### Band gaps across a set of crystals that contain aluminium

For 14 crystals that contain aluminium, we calculated the band gaps with PBE0@PBE in GPAW, and the results are listed in the table. The crystal structures were relaxed beforehand with a different method, PBEsol. The mean atomic mass follows from the formula of each crystal and was not calculated.

```json
[
  {"crystal": "YAlO3", "structure": "Imma", "band gap (eV)": 7.0, "mean atomic mass (u)": 32.78},
  {"crystal": "Al2PbO4", "structure": "Ama2", "band gap (eV)": 6.1, "mean atomic mass (u)": 46.45},
  {"crystal": "LaYAl2O6", "structure": "P4/mmm", "band gap (eV)": 5.6, "mean atomic mass (u)": 37.78},
  {"crystal": "AlGa7N8", "structure": "P3m1", "band gap (eV)": 4.1, "mean atomic mass (u)": 39.19},
  {"crystal": "AlBiO4", "structure": "I-4", "band gap (eV)": 4.0, "mean atomic mass (u)": 49.99},
  {"crystal": "AlInS3", "structure": "R3c", "band gap (eV)": 3.3, "mean atomic mass (u)": 47.60},
  {"crystal": "BaAl2SnO6", "structure": "I-42m", "band gap (eV)": 3.0, "mean atomic mass (u)": 40.60},
  {"crystal": "YAl4Ga4InN10", "structure": "Pm", "band gap (eV)": 3.0, "mean atomic mass (u)": 36.53},
  {"crystal": "NbAlPb2O6", "structure": "P4/mmm", "band gap (eV)": 3.0, "mean atomic mass (u)": 63.03},
  {"crystal": "AlGaAsP", "structure": "Pmc2_1", "band gap (eV)": 2.8, "mean atomic mass (u)": 50.65},
  {"crystal": "Al2GaAs2P", "structure": "Cm", "band gap (eV)": 2.7, "mean atomic mass (u)": 50.75},
  {"crystal": "Al2InSb3", "structure": "P3m1", "band gap (eV)": 1.7, "mean atomic mass (u)": 89.01},
  {"crystal": "SrAlGeH", "structure": "P3m1", "band gap (eV)": 1.7, "mean atomic mass (u)": 47.06},
  {"crystal": "GaAlSb2", "structure": "P-4m2", "band gap (eV)": 1.6, "mean atomic mass (u)": 85.06}
]
```

The band gap runs from 1.6 eV for GaAlSb2 up to 7.0 eV for YAlO3. Here mean atomic mass and band gap tend to go in opposite directions: where the mean atomic mass is higher, the band gap is mostly smaller. The tendency does not hold everywhere. Take NbAlPb2O6 and SrAlGeH: NbAlPb2O6 has the higher mean atomic mass, 63.03 u against 47.06 u, but its band gap of 3.0 eV is larger than the 1.7 eV of SrAlGeH. With 46.45 u and 47.06 u, Al2PbO4 and SrAlGeH are almost equal in mean atomic mass, yet the band gap is 6.1 eV for Al2PbO4 and 1.7 eV for SrAlGeH. Among the crystals that contain oxygen, of which there are 6, the band gap averages 4.8 eV. The rest of the table averages 2.6 eV.